The volume per atom, density and formation energy of 10 crystals of space group R-3c are given below. Each value is a calculated result. The calculations used SevenNet-l3i5 in SevenNet.

```
crystal    volume per atom (Å³)  density (g/cm³)  formation energy (eV/atom)
Sc2O3                     11.96             3.83                     -3.5228
Ti2O3                     10.55             4.52                     -2.9078
CdCO3                     12.06             4.75                     -1.3689
Sr3LiRuO6                 13.95             5.05                     -2.2011
YTiO3                     11.77             5.21                     -3.1428
ScInO3                    12.76             5.41                     -2.4149
LuBO3                     11.35             6.84                     -3.1511
BaSnO3                    14.69             6.88                     -2.1840
Ba4PtO6                   18.25             6.95                     -2.1053
Zn3AuSbO6                 13.19             6.99                     -0.9777
```

Crystals with a higher formation energy mostly have a larger volume per atom as well. This is a tendency, not a strict rule. An exception: Ti2O3 has a formation energy of -2.9078 eV/atom, above the -3.5228 eV/atom of Sc2O3. Its volume per atom, 10.55 Å³, is smaller than the 11.96 Å³ of Sc2O3. The highest formation energy belongs to Zn3AuSbO6, with -0.9777 eV/atom. The lowest belongs to Sc2O3, with -3.5228 eV/atom.